# Computed volume per atom, formation energy, degree of spin polarisation near the Fermi level and net spin moment per atom for a set of crystals of space group Pm-3m that contain carbon

For 10 crystals of space group Pm-3m that contain carbon, we report the volume per atom, formation energy, degree of spin polarisation near the Fermi level and net spin moment per atom as obtained from calculations with PBE, run in the unnamed plane-wave code.

\begin{tabular}{lrrrr}
\hline
crystal & volume per atom (Å³) & formation energy (eV/atom) & degree of spin polarisation (\%) & net moment per atom (μB) \\
\hline
Pr3InC & 25.7 & -0.403 & 84.89 & 1.2 \\
Pr3GaC & 24.4 & -0.362 & 83.55 & 1.2 \\
Pr3AlC & 24.8 & -0.287 & 83.46 & 1.2 \\
Pr3CdC & 25.7 & -0.254 & 76.35 & 1.4 \\
Pr3ZnC & 24.7 & -0.187 & 75.01 & 1.4 \\
Mn3GaC & 11.0 & -0.164 & 40.02 & 0.8 \\
GaFe3C & 10.6 & -0.093 & 53.53 & 0.6 \\
LiNi3C & 10.6 & -0.090 & 23.48 & 0.1 \\
CaNi3C & 12.4 & -0.048 & 16.77 & 0.1 \\
Co3HgC & 11.4 & 0.207 & 53.12 & 0.2 \\
\hline
\end{tabular}

In the series Pr3AlC 24.8 Å³, Pr3GaC 24.4 Å³, Pr3InC 25.7 Å³, where only one element changes as it moves down its group, the volume per atom does not change in one direction throughout. Looking at the volume per atom and the net spin moment per atom side by side, the two tend to increase together: a larger volume per atom mostly comes with a larger net spin moment per atom. One departure from this trend is Pr3InC: its volume per atom of 25.7 Å³ is larger than that of Pr3ZnC (24.7 Å³), yet its net spin moment per atom, 1.2 μB, is smaller than the 1.4 μB of Pr3ZnC. Taken together, the 5 crystals in the table that contain praseodymium reach a mean volume per atom of 25.1 Å³, while the others average 11.2 Å³.